Results for crystals of space group Pm: longitudinal speed of sound, shear modulus and transverse speed of sound

The longitudinal speed of sound, shear modulus and transverse speed of sound in this table rest on calculations with PET-OMat-S in UPET and cover 9 crystals of space group Pm.

| crystal | longitudinal speed of sound (km/s) | shear modulus (GPa) | transverse speed of sound (km/s) |
|---|---|---|---|
| Sb2Te2Se | 2.01 | 7.41 | 1.14 |
| Mg3Zn2Cd3Te8 | 3.37 | 13.98 | 1.71 |
| ZrTa3Si3Ge | 5.16 | 75.73 | 2.74 |
| AlGa5As5N | 4.98 | 41.76 | 2.89 |
| ScIn3N4 | 5.73 | 52.32 | 2.98 |
| AlGa2As2N | 5.44 | 47.25 | 3.11 |
| TaSbO5 | 6.41 | 66.00 | 3.20 |
| Sc3GaIn2N6 | 6.51 | 78.26 | 3.59 |
| ZrHf3Ti2N6 | 6.58 | 139.28 | 3.73 |

ZrHf3Ti2N6 shows the highest longitudinal speed of sound in the table, at 6.58 km/s, while Sb2Te2Se shows the lowest longitudinal speed of sound, at 2.01 km/s. Crystals with a higher longitudinal speed of sound tend to have a higher transverse speed of sound as well, though not in every case. Compared with AlGa5As5N, ZrTa3Si3Ge has a higher longitudinal speed of sound (5.16 km/s against 4.98 km/s) and still a transverse speed of sound that is lower (2.74 km/s against 2.89 km/s).